Sheets that contain tellurium: band gap, electron affinity and ionisation energy

For 13 sheets that contain tellurium, the band gap, electron affinity and ionisation energy were calculated in VASP 6.6.1 at the r2SCAN+D3(BJ) level and are listed in the table.

| crystal | form | band gap (eV) | electron affinity (eV) | ionisation energy (eV) |
|---|---|---|---|---|
| Sb2Te3 | 3 layers | 0.5 | 4.25 | 4.73 |
| Sb4Te5Se | 3 layers | 0.4 | 4.35 | 4.79 |
| As2Te3 | 2 layers | 0.6 | 4.20 | 4.83 |
| HfTeSe | single layer | 0.2 | 4.70 | 4.93 |
| Mo5Te2Se8 | 2 layers | 1.3 | 3.92 | 5.17 |
| ZrHfTeS3 | single layer | 0.2 | 5.06 | 5.23 |
| BiSb3Te3Se3 | single layer | 0.8 | 4.52 | 5.30 |
| Sb2TeSe2 | turned 180°, Se over Te | 0.8 | 4.59 | 5.36 |
| Bi2Te2S | parallel, Te over Te | 1.1 | 4.45 | 5.51 |
| InTe | single layer | 1.9 | 3.72 | 5.67 |
| Bi2TeSe2 | parallel, Se over Se | 1.3 | 4.69 | 5.98 |
| GaTeCl | 3 layers | 2.6 | 4.22 | 6.81 |
| TeSeO6 | 2 layers | 3.0 | 6.54 | 9.55 |

Sorting by band gap roughly sorts by ionisation energy too: a larger band gap mostly goes with a higher ionisation energy. The tendency does not hold for As2Te3 and ZrHfTeS3. With a band gap of 0.6 eV against 0.2 eV, As2Te3 still has an ionisation energy of 4.83 eV, which is lower than the 5.23 eV of ZrHfTeS3.